This table gathers surface energy, work function and mean nearest-neighbour distance for 12 films that contain zirconium. All of them came from PBEsol calculations run in the unnamed code.

```
crystal            crystal structure    film  surface energy (J/m²)  work function (eV)  mean nearest-neighbour distance (Å)
Zr2AuIrSn2(11-20)                R3m  11.3 Å                  1.871               4.290                                2.684
ZrPtGe2(010)                  Pmn2_1  12.4 Å                  1.312               3.796                                2.590
ZrVP(100)                       Pnma   9.8 Å                  2.602               4.651                                2.477
ZrC(110)                   rock salt   8.3 Å                  3.534               3.555                                2.254
ZrHf2C3(10-10)                 P-3m1   8.5 Å                  4.204               3.911                                2.182
ZrHfTa2NbC5(010)                Imm2   9.0 Å                  1.690               3.594                                2.171
Zr2NbC2N(10-10)                P-3m1   8.4 Å                  3.540               3.710                                2.139
ZrHfTiN3(010)                   Imm2   8.9 Å                  1.603               2.407                                2.126
ZrO(10-11)                     P-62m   7.8 Å                  1.728               3.257                                2.111
ZrTiN(100)                      Cmmm   6.9 Å                  2.167               3.642                                2.102
ZrTi2N3(110)                  I4/mmm   4.4 Å                  1.516               2.527                                2.089
Zr2TaSiC4(11-20)                P3m1   8.5 Å                  1.651               3.310                                1.999
```

Among these crystals, ZrVP(100) had the largest work function, at 4.651 eV, and ZrHfTiN3(010) the smallest, at 2.407 eV. Crystals with a larger mean nearest-neighbour distance mostly had a larger work function as well. One exception was ZrC(110) compared with Zr2NbC2N(10-10). Its mean nearest-neighbour distance was larger, at 2.254 Å versus 2.139 Å, but its work function, at 3.555 eV, was smaller than the 3.710 eV of Zr2NbC2N(10-10). A similar departure appeared when ZrHfTiN3(010) was set beside Zr2TaSiC4(11-20). Although the mean nearest-neighbour distance of ZrHfTiN3(010) was larger, at 2.126 Å to 1.999 Å, its work function was smaller, at 2.407 eV against 3.310 eV. For the 3 crystals that contain titanium, the average work function was 2.859 eV. The remaining crystals averaged 3.786 eV.